# Table of density, formation energy and mean nearest-neighbour distance for crystals that contain lead

Calculated density, formation energy and mean nearest-neighbour distance for 19 crystals that contain lead. Method PET-OMat-S, program UPET. The mean atomic mass needs no calculation and is given from the formula.

```
crystal        structure  mean atomic mass (u)  density (g/cm³)  formation energy (eV/atom)  mean nearest-neighbour distance (Å)
Cs2CdPbBr2Cl4     P4/mmm                  88.7            4.129                      -1.582                               2.9707
GeSnPb2Cl8          P2/m                  74.1            4.438                      -1.155                               2.9334
HfTiPb2S6           Amm2                  83.3            5.600                      -0.942                               2.4288
Y2Pd2Pb           P4/mbm                 119.6            8.687                      -0.846                               2.9387
MgZnPbSe3           P3m1                  89.0            4.990                      -0.735                               2.6224
Sn3PbSe4           Pm-3m                 109.9            6.424                      -0.468                               3.0513
SrPbP              P-6m2                 108.6            6.046                      -0.421                               3.0699
Zn3Pb3Se4S2         P4mm                  99.8            6.598                      -0.399                               2.5518
SnPb4Te5            R-3m                 158.6            7.525                      -0.388                               3.2638
HgPb5TeSe5          P3m1                 146.6            6.581                      -0.369                               2.9986
Sn3PbTe4           Pm-3m                 134.2            6.634                      -0.322                               3.2267
HgPbSe2           I4/mcm                 141.4            8.951                      -0.237                               2.8868
K3NaPb8             P3m1                 149.8            6.940                      -0.151                               3.4853
ZrPbH3              Cmcm                  60.3            7.671                      -0.110                               1.9934
Ge15Pb              P3m1                  81.0            5.366                       0.060                               2.5206
ZnNi4Pb            P-6m2                  84.6           10.409                       0.112                               2.4495
GeSnPb3               Cm                 162.6            7.131                       0.221                               2.8034
MnPb               P2_13                 131.1           10.181                       0.445                               2.8690
GePb2C               R3m                 124.8            7.931                       0.983                               2.4532
```

Range of density: from 4.129 g/cm³ for Cs2CdPbBr2Cl4 to 10.409 g/cm³ for ZnNi4Pb. Where the density is higher, the formation energy is mostly higher too. Exception: Y2Pd2Pb has the higher density (8.687 g/cm³ vs 5.366 g/cm³ for Ge15Pb), but its formation energy is lower (-0.846 eV/atom vs 0.060 eV/atom).